This table records the electron affinity and minimum direct gap obtained for 7 sheets that contain nitrogen. All values were calculated with rev-vdW-DF2 in Quantum ESPRESSO.

| crystal | form | electron affinity (eV) | minimum direct gap (eV) |
|---|---|---|---|
| B3P2N | 2 layers | 4.290 | 0.356 |
| Ge2BrN | single layer | 4.507 | 1.229 |
| AsN | 2 layers | 3.577 | 1.742 |
| MoSiH4N2 | 2 layers | 4.753 | 1.974 |
| InB2N3 | 2 layers | 3.208 | 2.455 |
| LiH2NO3 | 2 layers | 3.325 | 2.554 |
| BN | parallel, B over B | 1.718 | 4.116 |

Crystals with a larger electron affinity mostly had a smaller minimum direct gap. Against this tendency, the minimum direct gap of MoSiH4N2 (1.974 eV) was larger than that of B3P2N (0.356 eV), even though its electron affinity was larger (4.753 eV against 4.290 eV). At 4.753 eV, MoSiH4N2 showed the largest electron affinity of the table. BN showed the smallest electron affinity, at 1.718 eV. Averaged over the 3 crystals that contain boron, the electron affinity was 3.072 eV. For the remaining crystals the mean was 4.040 eV.